For 12 crystals of three elements, the band gap and effective electron mass were calculated with r2SCAN+rVV10 using the unnamed plane-wave code and are given below.

| crystal | band gap (eV) | electron mass (mₑ) |
|---|---|---|
| K2BrCl (P4/mmm) | 5.35 | 0.409 |
| TaSbC2 (R3m) | 0.97 | 0.478 |
| SnPS3 (Pc) | 2.14 | 0.716 |
| GeSnO2 (P4mm) | 0.70 | 0.265 |
| InB3N4 (Imm2) | 0.43 | 1.018 |
| La3ScO6 (Cm) | 3.95 | 3.144 |
| AlGa2N3 (Fmm2) | 1.57 | 0.213 |
| Ag2WSe4 (I-42m) | 1.16 | 1.234 |
| MgSn3O4 (Cm) | 1.39 | 0.434 |
| Ga2NCl (P-6m2) | 0.36 | 0.630 |
| PtSnS4 (P2/m) | 1.22 | 0.510 |
| ZnPbSe2 (P6_3mc) | 0.85 | 0.271 |

The effective electron mass varies without a discernible dependence on the band gap. At the extremes of band gap lie K2BrCl, with 5.35 eV, and Ga2NCl, with 0.36 eV.